The following table gives the electron affinity, ionisation energy and band gap of 20 sheets that contain iodine, as calculated with HSE06@PBE in GPAW 26.7.0. The crystal structures had been relaxed beforehand with PBE+D3(BJ).

| crystal | form | electron affinity (eV) | ionisation energy (eV) | band gap (eV) |
|---|---|---|---|---|
| SI2O6 | 2 layers | 4.97 | 8.13 | 3.16 |
| SrPbI2Br2 | single layer | 3.57 | 7.14 | 3.57 |
| LaIO | 2 layers | 1.93 | 7.11 | 5.18 |
| YBiI6 | single layer | 3.14 | 7.07 | 3.94 |
| YIO | 3 layers | 2.26 | 6.85 | 4.59 |
| BiI3 | 2 layers | 3.71 | 6.85 | 3.14 |
| BiIO | 3 layers | 4.53 | 6.84 | 2.31 |
| CdI2 | parallel, I over I | 3.63 | 6.83 | 3.20 |
| CaPb3I8 | single layer | 3.35 | 6.81 | 3.46 |
| MgZnI4 | single layer | 3.82 | 6.76 | 2.94 |
| MgHgI4 | 2 layers | 4.05 | 6.75 | 2.71 |
| BiSbS2I2 | single layer | 4.24 | 6.68 | 2.44 |
| Li4I2O | 2 layers | 1.14 | 6.67 | 5.53 |
| PbI2 | 4 layers | 3.65 | 6.54 | 2.90 |
| BiSbI6 | 2 layers | 3.70 | 6.54 | 2.84 |
| MgPb3I8 | 2 layers | 3.35 | 6.51 | 3.16 |
| Sb2SeSI2 | 2 layers | 4.37 | 6.49 | 2.12 |
| SnPbI4 | 2 layers | 3.54 | 6.31 | 2.76 |
| InAgI4 | 3 layers | 4.88 | 6.26 | 1.38 |
| NbI2O | 2 layers | 3.89 | 5.49 | 1.61 |

A tendency was apparent for the band gap to be smaller in crystals whose electron affinity was larger. This did not hold for SI2O6 and NbI2O. The electron affinity of SI2O6, 4.97 eV, exceeded that of NbI2O, 3.89 eV, but the band gap of SI2O6 was larger, at 3.16 eV against 1.61 eV.

The tendency was also broken by BiI3, whose electron affinity of 3.71 eV was larger than the 3.54 eV of SnPbI4, even though its band gap was larger, at 3.14 eV compared with 2.76 eV for SnPbI4. Among these crystals, InAgI4 had the smallest band gap (1.38 eV) and Li4I2O the largest (5.53 eV). A similar electron affinity did not imply a similar band gap: SI2O6 and InAgI4, with 4.97 eV and 4.88 eV, had a band gap of 3.16 eV and 1.38 eV respectively.